**Basal-plane thermal expansion coefficient at 300 K, Fermi velocity, longitudinal speed of sound and transverse speed of sound for crystals that contain molybdenum: calculated values**

Listed below are 7 crystals that contain molybdenum with their basal-plane thermal expansion coefficient at 300 K, Fermi velocity, longitudinal speed of sound and transverse speed of sound. All values were calculated with PBEsol in VASP 6.6.1.

| crystal | structure | basal-plane thermal expansion coefficient at 300 K (×10⁻⁶/K) | mean Fermi velocity (×10⁵ m/s) | longitudinal speed of sound (km/s) | transverse speed of sound (km/s) |
|---|---|---|---|---|---|
| MoC | P6_3/mmc | 3 | 4.0 | 7.3 | 3.42 |
| HfMoC2 | P-3m1 | 4 | 3.3 | 6.8 | 3.83 |
| NbMo2 | I4/mmm | 5 | 7.6 | 6.3 | 3.27 |
| NbMo3 | P4/mmm | 5 | 7.3 | 6.4 | 3.34 |
| RuMo | WC type | 8 | 5.1 | 6.5 | 3.38 |
| NiRu2Mo | P-6m2 | 8 | 3.1 | 6.3 | 3.27 |
| TaMoC2 | P-3m1 | 8 | 3.9 | 7.3 | 4.22 |

Where the longitudinal speed of sound is higher, the transverse speed of sound is mostly higher too. This does not hold for MoC and HfMoC2. The longitudinal speed of sound of MoC is higher (7.3 km/s against 6.8 km/s), but its transverse speed of sound is lower, at 3.42 km/s against 3.83 km/s. Averaged over the 3 crystals that contain carbon, the transverse speed of sound comes to 3.82 km/s. The other crystals give a mean of 3.31 km/s.